**Maximum atomic spin moment and mean nearest-neighbour distance of crystals of space group P6/mmm**

Table lists 8 crystals of space group P6/mmm with maximum atomic spin moment and mean nearest-neighbour distance, calculated with PBE in the unnamed code.

```
crystal	max. spin moment of an atom (μB)	mean nearest-neighbour distance (Å)
CaNi5	0.531	2.500
LaCo5	1.558	2.535
NbFe6Ge6	1.993	2.523
ScMn6Sn6	2.330	2.742
LuMn6Sn6	2.330	2.758
MgMn6Sn6	2.451	2.754
HoB2	3.779	2.154
LaDyRu6C4	4.718	2.275
```

LuMn6Sn6 has the largest mean nearest-neighbour distance in the table, 2.758 Å. HoB2 has the smallest, 2.154 Å. The table gives no clear link between mean nearest-neighbour distance and maximum atomic spin moment.